The band gap and ionisation energy of 9 films with (100) faces were calculated with HSE06@PBE by means of GPAW. The values are reported in the table below. The crystal structures had been relaxed beforehand with PBE.

```
crystal         crystal structure    film  band gap (eV)  ionisation energy (eV)
BaSrF4(100)                Pmn2_1   8.0 Å            7.9                    8.78
ZnO(100)                 P4_2/mnm   5.6 Å            3.1                    7.00
GaAlAs2(100)                P-4m2  18.3 Å            1.6                    5.48
Sr2MgB2O6(100)               C2/m  12.0 Å            4.8                    5.76
Ga2AsP(100)                  C2/m  13.1 Å            0.7                    4.81
HfO2(100)                P4_2/nmc  10.8 Å            5.5                    7.06
GaTlTeSe(100)              P4/mbm  12.7 Å            1.1                    5.79
CsLiTeO4(100)                 I-4   9.1 Å            4.5                    8.13
SiO2(100)                  rutile   4.2 Å            6.5                   10.27
```

Crystals with a higher ionisation energy tend to have a larger band gap as well. Comparison of ZnO(100) with Sr2MgB2O6(100) shows a departure from this pattern. The ionisation energy of ZnO(100) is higher (7.00 eV compared with 5.76 eV), whereas its band gap is smaller (3.1 eV compared with 4.8 eV).